### Computed band gaps: crystals of space group R-3c

For 8 crystals of space group R-3c, band gaps were calculated with MS2, using GPAW. Atomic positions and cells were first relaxed with PBE. Unlike the other columns, mean atomic mass needs no calculation beyond the formula.

| crystal | band gap (eV) | mean atomic mass (u) |
|---|---|---|
| Sr3MgPtO6 | 3.020 | 52.6 |
| AgSbO3 | 0.000 | 55.5 |
| GaF3 | 4.892 | 31.7 |
| Al2O3 | 6.324 | 20.4 |
| TaAgO3 | 1.924 | 67.4 |
| YAlO3 | 5.447 | 32.8 |
| In2O3 | 1.138 | 55.5 |
| Sr3CaPtO6 | 2.714 | 54.0 |

Crystals with a larger band gap mostly have a lower mean atomic mass. The trend fails for TaAgO3 against AgSbO3. Band gap: 1.924 eV and 0.000 eV. Mean atomic mass: 67.4 u and 55.5 u. So TaAgO3 has the larger band gap, yet its mean atomic mass is higher. The band gap is largest for Al2O3, at 6.324 eV, and smallest for AgSbO3, at 0.000 eV.